# Calculated Poisson's ratio, density and lattice parameter a of crystals of space group R3m

Given below: Poisson's ratio, density and lattice parameter a of 9 crystals of space group R3m. All values were calculated with r2SCAN+rVV10, using VASP.

| crystal | Poisson's ratio | density (g/cm³) | a (Å) |
|---|---|---|---|
| ReSeS | 0.322 | 8.68 | 3.22 |
| HfSeS | 0.272 | 6.78 | 3.58 |
| InBSbP | 0.246 | 5.32 | 3.92 |
| MoAsBr | 0.239 | 6.71 | 3.29 |
| MoTeS | 0.233 | 6.63 | 3.36 |
| MoTeSe | 0.231 | 7.26 | 3.43 |
| BP | 0.228 | 2.12 | 3.20 |
| WS2 | 0.219 | 7.60 | 3.17 |
| BN | 0.217 | 2.36 | 2.50 |

In most cases, the crystal with the higher Poisson's ratio also has the larger lattice parameter a. ReSeS and MoTeSe go against this. ReSeS has the higher Poisson's ratio (0.322 against 0.231), yet its lattice parameter a is smaller: 3.22 Å against 3.43 Å. Range of the Poisson's ratio: from 0.217 for BN to 0.322 for ReSeS. WS2 and BN have nearly the same Poisson's ratio (0.219 and 0.217) but clearly different lattice parameters a: 3.17 Å and 2.50 Å. Average Poisson's ratio of the 3 crystals that contain selenium: 0.275. Of the others: 0.230.